Calculated substitution energy and change in volume per atom for point defects in crystals that contain titanium

This table collects calculated values for 12 point defects in crystals that contain titanium. The properties shown are substitution energy and change in volume per atom, and every value comes from PBEsol calculations in VASP.

```
crystal    crystal structure                      defect  substitution energy (eV)  change in volume (%)
HfTiN2                  Pmmn  Sn-doped, cell of 32 atoms                      6.42                  1.98
ZrTi2CN2                I4mm   B-doped, cell of 30 atoms                      3.61                  1.31
Ba2TiNbO6             P4/mmm   N-doped, cell of 40 atoms                      3.42                  0.27
HfTi3N4                 R-3m   C-doped, cell of 32 atoms                      1.82                  0.46
TiSi2                   Cmcm  As-doped, cell of 30 atoms                      0.59                  0.71
Ti4AlGa3                Pmmm  Sn-doped, cell of 32 atoms                      0.54                  1.41
Sr2TiTaO6               I4/m  Nb-doped, cell of 40 atoms                      0.28                 −0.09
Ti4AlSi3              I4/mmm  Ga-doped, cell of 32 atoms                      0.23                  0.47
Ti4AlGeC2              P-6m2  Si-doped, cell of 32 atoms                      0.10                 −0.39
BaTiO3                  Amm2  Ce-doped, cell of 30 atoms                     −0.34                 −2.41
TiNiSi4                 R-3m  Co-doped, cell of 24 atoms                     −0.54                 −0.28
HfTiNi2O6                 R3  Cr-doped, cell of 40 atoms                     −2.20                  0.27
```

In this table, a higher substitution energy mostly comes with a larger change in volume per atom. We should read this as a tendency, since not every pair of crystals follows it. One exception is given by N-doped Ba2TiNbO6 and Sn-doped Ti4AlGa3, with values of substitution energy of 3.42 eV and 0.54 eV and values of change in volume per atom of 0.27 % and 1.41 %. Here the crystal with the higher substitution energy, N-doped Ba2TiNbO6, has the smaller change in volume per atom.